### Distance to the site's neighbours, substitution energy, gap between filled and empty levels and change in volume per atom for a set of sulfur-doped crystals

Below are 7 sulfur-doped crystals with their distance to the site's neighbours, substitution energy, gap between filled and empty levels and change in volume per atom, as calculated using the unnamed plane-wave code with r2SCAN.

| crystal | crystal structure | defect | mean distance to neighbours (Å) | substitution energy (eV) | gap between filled and empty levels (eV) | change in volume (%) |
|---|---|---|---|---|---|---|
| BaAl2O4 | P6_322 | S-doped, cell of 42 atoms | 2.238 | 3.45 | 4.41 | 4.396 |
| YGaO3 | Pnma | S-doped, cell of 40 atoms | 2.404 | 4.64 | 4.06 | 3.433 |
| CaV2O5 | Pmmn | S-doped, cell of 32 atoms | 2.073 | 3.20 | 0.65 | 3.382 |
| MgTi2O5 | Cmcm | S-doped, cell of 48 atoms | 2.367 | 4.80 | 2.44 | 2.418 |
| Ac2BrClO2 | P4mm | S-doped, cell of 24 atoms | 3.638 | 3.04 | 0.76 | 0.691 |
| PbTe | rock salt | S-doped, cell of 32 atoms | 3.162 | −0.13 | 1.02 | −0.498 |
| GaCuSe2 | I-42d | S-doped, cell of 32 atoms | 2.305 | −0.26 | 0.61 | −0.976 |

The largest change in volume per atom in the table belongs to S-doped BaAl2O4 (4.396 %), the smallest to S-doped GaCuSe2 (−0.976 %). Gap between filled and empty levels and change in volume per atom tend to rise together here, with some exceptions. Against the tendency, S-doped PbTe shows a larger gap between filled and empty levels than S-doped CaV2O5 (1.02 eV vs. 0.65 eV), while its change in volume per atom is smaller (−0.498 % vs. 3.382 %). Energies are for neutral defects, with the pure elements as the source and sink of atoms.